**Gap between filled and empty levels and maximum atomic spin moment of point defects in crystals that contain oxygen**

This table gathers calculated values of the gap between filled and empty levels and maximum atomic spin moment for 9 point defects in crystals that contain oxygen. All of them come from r2SCAN+D3(BJ)-ATM calculations run in the unnamed plane-wave code. Before these calculations, the crystal structures had been relaxed with a different method, PBE.

| crystal | crystal structure | defect | gap between filled and empty levels (eV) | max. spin moment of an atom (μB) |
|---|---|---|---|---|
| Zn2Al3InO8 | Cm | Li-doped, cell of 28 atoms | 0.0 | 0.176 |
| AlGaCu2O4 | P-3m1 | Ga vacancy, cell of 31 atoms | 0.0 | 0.231 |
| Al2O3 | C2/m | F interstitial, cell of 31 atoms | 0.0 | 0.267 |
| MgZn2CdO4 | Amm2 | 25% Ag | 0.2 | 0.303 |
| TiO2 | P3_121 | Ti vacancy, cell of 26 atoms | 0.6 | 0.339 |
| Li2PdO2 | Immm | 10% N | 0.9 | 0.441 |
| LaHf2AgO6 | Pmn2_1 | N-doped, cell of 40 atoms | 0.9 | 0.444 |
| YTaO4 | P2_1 | N-doped, cell of 24 atoms | 1.5 | 0.591 |
| SiO2 | P3_221 | Si vacancy, cell of 26 atoms | 1.1 | 0.775 |

For most pairs of crystals in the table, the one whose maximum atomic spin moment is larger also has the larger gap between filled and empty levels. One exception is the Si vacancy in SiO2 compared with N-doped YTaO4. Although the maximum atomic spin moment of the Si vacancy in SiO2 is larger, at 0.775 μB against 0.591 μB, its gap between filled and empty levels of 1.1 eV is smaller than the 1.5 eV of N-doped YTaO4. Looking at the maximum atomic spin moment column, the Si vacancy in SiO2 stands at the top with 0.775 μB, whereas Li-doped Zn2Al3InO8, at 0.176 μB, has the smallest maximum atomic spin moment of the table. For the 3 entries that contain aluminium, the maximum atomic spin moment averages 0.225 μB, compared with 0.482 μB for all other entries.